This section collects band gap, ionisation energy and electron affinity for 17 films with (11-20) faces. The values are results of PBE+D3 calculations carried out with CP2K 2026.2. Before these calculations, all structures were relaxed with PBE.

```
crystal             crystal structure                    film  band gap (eV)  ionisation energy (eV)  electron affinity (eV)
CsGeBr3(11-20)                    R3m                   4.0 Å            3.0                   5.748                   2.787
Zn6Cd2SeS7(11-20)                   –  8 Å, Se at the surface            2.2                   6.132                   3.885
Cd5Te2Se2S(11-20)                 R3m                   4.5 Å            2.0                   5.508                   3.471
Zn6Cd2S7O(11-20)                    –   8 Å, O at the surface            1.9                   5.973                   4.031
MgZn3O4(11-20)                   P3m1                   4.9 Å            1.9                   5.927                   4.048
ZnAlInO4(11-20)                   R3m                   8.2 Å            1.6                   6.121                   4.485
LiGaAsI(11-20)                    R3m                   8.3 Å            1.4                   5.088                   3.720
In3Sb2P(11-20)                   P3m1                   4.5 Å            1.3                   4.980                   3.673
Al3Ga2As2P3(11-20)                R3m                   7.9 Å            1.3                   5.533                   4.252
GaAlAs2(11-20)                    R3m                   8.1 Å            1.1                   5.204                   4.065
Li3P(11-20)                  P6_3/mmc                  10.6 Å            1.0                   4.289                   3.303
CaGa2P2(11-20)               P6_3/mmc                   3.9 Å            0.7                   3.825                   3.156
CaZn2As2(11-20)                 P-3m1                   6.3 Å            0.6                   4.275                   3.673
K4ZnP2(11-20)                    R-3m                  11.3 Å            0.5                   2.705                   2.175
InN(11-20)                   wurtzite                   9.0 Å            0.4                   5.372                   4.970
CaCd2As2(11-20)                 P-3m1                   8.9 Å            0.4                   4.266                   3.867
GaInAsN(11-20)                    R3m                   7.4 Å            0.2                   4.501                   4.288
```

Of all entries, GaInAsN(11-20) shows the smallest band gap, 0.2 eV, and CsGeBr3(11-20) the largest, 3.0 eV. There is a general tendency for the band gap to be larger in crystals whose ionisation energy is higher.

Against this trend, InN(11-20) has a higher ionisation energy than Li3P(11-20) (5.372 eV versus 4.289 eV), and still the band gap of InN(11-20) is smaller: 0.4 eV against 1.0 eV. Among the entries, 3 contain sulfur. Their mean band gap is 2.0 eV, compared with 1.1 eV for the rest.